The calculations covered 14 films with (0001) faces. They were done in VASP 6.6.1 with r2SCAN. The table records the maximum atomic spin moment and density of states near the Fermi level for each. The crystal structures had been relaxed with PBEsol before these calculations.

| crystal | crystal structure | film | max. spin moment of an atom (μB) | DOS within 0.2 eV of the Fermi level (states/eV per atom) |
|---|---|---|---|---|
| VSi2(0001) | – | 8 Å, V at the surface | 1.3 | 0.356 |
| TaCo3(0001) | R-3m | 10.3 Å | 1.3 | 0.469 |
| VGe2(0001) | P6_222 | 10.9 Å | 1.9 | 0.572 |
| Fe2O3(0001) | R-3c | 8.8 Å | 3.7 | 0.626 |
| GaCo3(0001) | P6_3/mmc | 4.0 Å | 1.9 | 0.825 |
| GaFe3(0001) | P6_3/mmc | 6.2 Å | 2.8 | 0.849 |
| VAlO3(0001) | R-3 | 4.5 Å | 1.8 | 0.864 |
| Ni3Cu2(0001) | – | 10 Å, Cu at the surface | 0.7 | 0.926 |
| CoNiPt(0001) | – | 12 Å, Pt at the surface | 2.0 | 0.977 |
| HfTi6In(0001) | – | 9 Å, In at the surface | 0.8 | 0.994 |
| HfTi6Al(0001) | – | 9 Å, Al at the surface | 0.9 | 1.003 |
| Ni2Au(0001) | – | 12 Å, Au at the surface | 0.7 | 1.154 |
| Ni(0001) | hcp | 10.0 Å | 0.8 | 1.554 |
| Tb(0001) | hcp | 5.6 Å | 6.1 | 2.081 |

Density of states near the Fermi level and maximum atomic spin moment showed no clear relation in this table.